We calculate the mean nearest-neighbour distance, density and density of states near the Fermi level of 21 crystals that contain vanadium with PBE in GPAW 26.7.0, and the following table reports the results.

| crystal | structure | mean nearest-neighbour distance (Å) | density (g/cm³) | DOS within 0.2 eV of the Fermi level (states/eV per atom) |
|---|---|---|---|---|
| VB | Cmcm | 2.01 | 5.6 | 0.312 |
| V2B3 | Cmcm | 1.95 | 5.3 | 0.410 |
| VP | NiAs type | 2.40 | 5.1 | 0.651 |
| ScTaV4 | F-43m | 2.71 | 7.5 | 2.317 |
| HfVGe | I4/mmm | 2.66 | 10.0 | 0.516 |
| V6GaPb | Pm-3 | 2.42 | 8.1 | 1.629 |
| VFe | CsCl type | 2.50 | 7.4 | 1.230 |
| ZrVC | R3m | 2.13 | 6.1 | 0.864 |
| VPd3 | Cu3Au type | 2.76 | 10.4 | 1.221 |
| Li2ScVRh4 | R-3m | 2.54 | 7.7 | 0.608 |
| VMoO5 | I4mm | 1.83 | 3.2 | 0.305 |
| VMoC | P3m1 | 2.06 | 7.5 | 0.499 |
| V6FeGe | Pm-3 | 2.38 | 6.9 | 0.969 |
| TaNbV3Mn | R3m | 2.61 | 9.1 | 0.493 |
| V2O3 | R-3m | 1.78 | 2.6 | 0.465 |
| VO2 | P4_2/mnm | 1.93 | 4.6 | 0.508 |
| TiVGe2 | Pmm2 | 2.66 | 6.6 | 0.668 |
| V2Cl | C222 | 2.41 | 5.0 | 1.058 |
| NbVPC | R3m | 2.22 | 6.1 | 0.599 |
| VSiGe | I4mm | 2.61 | 6.0 | 0.436 |
| NbV2In | Ama2 | 2.62 | 7.7 | 1.321 |

VPd3 shows the highest density in the table (10.4 g/cm³), while V2O3 shows the lowest (2.6 g/cm³). As a rule, though not without exception, the crystals with the larger mean nearest-neighbour distance also show the higher density. One exception concerns TiVGe2 and V6GaPb: TiVGe2 has the larger mean nearest-neighbour distance, 2.66 Å compared with 2.42 Å, but its density, 6.6 g/cm³, is lower than the 8.1 g/cm³ of V6GaPb. For the 3 crystals that contain oxygen, the density averages 3.5 g/cm³. The remaining crystals average 7.1 g/cm³.